I ran WC calculations in GPAW 26.7.0 for 15 crystals of three elements, and the table gives the resulting densities of states near the Fermi level. The structures were not relaxed in these runs, as that had already been done with r2SCAN. The mean atomic mass did not need a calculation and simply followed from the chemical formula.

| crystal | DOS within 0.2 eV of the Fermi level (states/eV per atom) | mean atomic mass (u) |
|---|---|---|
| Ga2PbH2 (P-3m1) | 0.18 | 70 |
| PdPtSi2 (Pmc2_1) | 0.25 | 89 |
| Zr2CN (R-3m) | 0.26 | 52 |
| ZrHfN2 (C2/m) | 0.26 | 74 |
| ZrHf3N4 (C2/m) | 0.31 | 85 |
| AlCuW (Imma) | 0.32 | 91 |
| FePdSi4 (R-3m) | 0.34 | 46 |
| HgPbTe2 (R-3m) | 0.36 | 166 |
| CoPtSi2 (P2_1) | 0.39 | 78 |
| AgPd2Sn (P4/mmm) | 0.46 | 110 |
| Bi2SbSe3 (P-3m1) | 0.56 | 129 |
| Al3NiRh2 (P-3m1) | 0.61 | 58 |
| Mg2FeBr6 (Fm-3m) | 0.70 | 65 |
| MgW2O6 (P-31m) | 0.72 | 54 |
| Ba2CaN2 (I4/mmm) | 0.86 | 69 |

Of all the crystals in the table, Ba2CaN2 came out with the highest density of states near the Fermi level, 0.86 states/eV per atom, while Ga2PbH2 came out with the lowest density of states near the Fermi level, 0.18 states/eV per atom. In this table the mean atomic mass and the density of states near the Fermi level showed no clear relation.